**Table of Fermi velocity, lattice parameter c and volume per atom for crystals of space group P4mm that contain indium**

The table below lists the Fermi velocity, lattice parameter c and volume per atom of 12 crystals of space group P4mm that contain indium, all calculated with PBEsol in VASP.

\begin{tabular}{lrrr}
\hline
crystal & mean Fermi velocity (×10⁵ m/s) & c (Å) & volume per atom (Å³) \\
\hline
ZnInCdPt & 10.21 & 5.6085 & 17.6 \\
CrInCoCu & 2.31 & 5.6822 & 13.9 \\
InCoCu2 & 3.34 & 5.7430 & 13.2 \\
ZnAlIn & 9.70 & 6.1513 & 19.8 \\
CrInCuRu & 2.17 & 5.7342 & 14.7 \\
InFeCuMo & 2.95 & 6.1242 & 14.6 \\
ZnInCdNi & 7.55 & 5.7367 & 16.4 \\
GaInSbAs & 8.18 & 6.9768 & 25.2 \\
MgZrInRu & 4.16 & 7.0077 & 18.8 \\
CrInFeCu & 1.91 & 5.7914 & 14.0 \\
ZnInCdPd & 9.87 & 5.7454 & 17.5 \\
GaInSbP & 8.84 & 7.0362 & 23.8 \\
\hline
\end{tabular}

- There is a clear tendency here for a larger volume per atom to come with a higher Fermi velocity.
- The trend does not hold for GaInSbAs and ZnInCdPt. With 25.2 Å³ against 17.6 Å³, GaInSbAs is the one whose volume per atom is larger, but its Fermi velocity is lower (8.18 ×10⁵ m/s against 10.21 ×10⁵ m/s).
- The comparison of CrInCuRu with InCoCu2 also goes against the trend. The volume per atom of CrInCuRu is larger (14.7 Å³ versus 13.2 Å³), while its Fermi velocity (2.17 ×10⁵ m/s) is lower than that of InCoCu2 (3.34 ×10⁵ m/s).